Table of elastic constant C44 and transverse speed of sound for crystals of four elements

In the table, 8 crystals of four elements are listed together with their elastic constant C44 and transverse speed of sound, obtained from vdW-DF-cx calculations performed in SIESTA 5.4.2.

| crystal | C44 (GPa) | transverse speed of sound (km/s) |
|---|---|---|
| ZnPbSeS (R3m) | 34.81 | 1.919 |
| Cu2ZnSnS4 (I-42m) | 39.66 | 2.504 |
| LiZrAlPd (F-43m) | 98.82 | 3.429 |
| Sc2AlInN4 (P4/mmm) | 149.25 | 5.071 |
| Sc2AlGaN4 (P4/mmm) | 167.87 | 5.699 |
| Al3CuP2Se2 (P-4m2) | 41.70 | 3.075 |
| MgZn4Se2S3 (R3m) | 17.49 | 2.401 |
| RbSr3AsSe2 (P4/mmm) | 11.30 | 2.176 |

When the crystals are compared in pairs, the one with the higher elastic constant C44 usually also has the higher transverse speed of sound. A counterexample is ZnPbSeS, whose elastic constant C44 (34.81 GPa) is higher than that of MgZn4Se2S3 (17.49 GPa) but whose transverse speed of sound (1.919 km/s) is lower than the value for MgZn4Se2S3 (2.401 km/s). The elastic constants C44 range from 11.30 GPa for RbSr3AsSe2 to 167.87 GPa for Sc2AlGaN4.